Crystals that contain manganese: volume per atom and orbital moment of the most magnetic element

VASP 6.6.1 calculations at the PBEsol level were carried out for 11 crystals that contain manganese, and the resulting volume per atom and orbital moment of the most magnetic element are tabulated below. Mean atomic masses are obtained from the formulas alone and were not calculated.

\begin{tabular}{lrrr}
\hline
crystal & mean atomic mass (u) & volume per atom (Å³) & orbital moment of the most magnetic element (μB) \\
\hline
Mn3Ga (P6\_3/mmc) & 58.6 & 11.4 & 0.00 \\
Mn3Ga (Cu3Au type) & 58.6 & 11.5 & 0.01 \\
MnNiGe (P6\_3/mmc) & 62.1 & 12.0 & 0.01 \\
SrMnF6 (R-3m) & 32.1 & 12.3 & -0.02 \\
La2MnCdO6 (R-3) & 54.1 & 12.7 & -0.03 \\
MnRuGe (P6\_3/mmc) & 76.2 & 13.2 & 0.02 \\
SrMnWO6 (P312) & 46.9 & 13.2 & -0.02 \\
CaMn2As2 (P-3m1) & 60.0 & 18.1 & 0.02 \\
LaMnGe (P4/nmm) & 88.8 & 20.4 & 0.02 \\
RbMnP (P4/nmm) & 57.1 & 26.6 & 0.03 \\
RbMnBi (P4/nmm) & 116.5 & 32.7 & 0.08 \\
\hline
\end{tabular}

The highest orbital moment of the most magnetic element in the table is found for RbMnBi (0.08 μB), the lowest for La2MnCdO6 (-0.03 μB). The mean atomic mass is mostly higher where the orbital moment of the most magnetic element is higher. An exception is formed by RbMnP and MnNiGe: the orbital moment of the most magnetic element of RbMnP (0.03 μB) is higher than that of MnNiGe (0.01 μB), yet its mean atomic mass (57.1 u) is lower than that of MnNiGe (62.1 u).